Log entry, crystals that contain titanium: density and mean nearest-neighbour distance

This table holds the density and mean nearest-neighbour distance for 6 crystals that contain titanium. None of it is measured: the numbers were computed with SevenNet-0, using SevenNet 0.13.0. Unlike the other columns, the mean atomic mass is simply worked out from the formula.

| crystal | structure | density (g/cm³) | mean nearest-neighbour distance (Å) | mean atomic mass (u) |
|---|---|---|---|---|
| Ti2SiSnO8 | I-4m2 | 4.611 | 1.83 | 31 |
| Zr3TiO8 | Pmm2 | 5.439 | 2.01 | 37 |
| TiCrAlC | P3m1 | 4.625 | 2.20 | 35 |
| ZrTiSi2 | P2_1/m | 4.934 | 2.55 | 49 |
| TiNi | CsCl type | 6.531 | 2.60 | 53 |
| TiMo3 | R-3m | 8.723 | 2.74 | 84 |

- Of all the entries, TiMo3 has the largest mean nearest-neighbour distance, at 2.74 Å, and Ti2SiSnO8 has the smallest, at 1.83 Å.
- Where the mean nearest-neighbour distance is larger, the mean atomic mass is usually higher too.
- Take TiCrAlC (mean nearest-neighbour distance 2.20 Å, mean atomic mass 35 u) and Zr3TiO8 (mean nearest-neighbour distance 2.01 Å, mean atomic mass 37 u). The first has the larger mean nearest-neighbour distance, but its mean atomic mass is lower, which goes against the trend.